Calculated maximum zone-centre phonon frequency without LO shift, density and mean nearest-neighbour distance for crystals of space group I4mm

Here we look at 9 crystals of space group I4mm. For each one, the table gives the maximum zone-centre phonon frequency without LO shift, density and mean nearest-neighbour distance as calculated with PET-MAD-S 1.6 using UPET.

| crystal | max. phonon at Γ, no LO shift (cm⁻¹) | density (g/cm³) | mean nearest-neighbour distance (Å) |
|---|---|---|---|
| W2MoSi3C3 | 1125 | 9.42 | 2.004 |
| WSnO5 | 1033 | 4.92 | 1.851 |
| TaSbO5 | 999 | 4.96 | 1.897 |
| LaSc4Al2N7 | 775 | 4.77 | 2.069 |
| Zr4Hf3C2N5 | 559 | 9.67 | 2.277 |
| Li5Sn7 | 390 | 5.30 | 2.802 |
| LaRhSi3 | 339 | 6.07 | 2.528 |
| Cs2SnI5Br | 183 | 4.64 | 3.099 |
| SrPd2SbAs | 177 | 7.57 | 2.749 |

Among these crystals, Zr4Hf3C2N5 has the highest density (9.67 g/cm³). The lowest value, 4.64 g/cm³, is found for Cs2SnI5Br. It is worth checking whether density and maximum zone-centre phonon frequency without LO shift are related. For these crystals, no clear link can be seen. If we average separately, the 3 crystals that contain tin reach a mean density of 4.95 g/cm³, and the rest reach 7.08 g/cm³.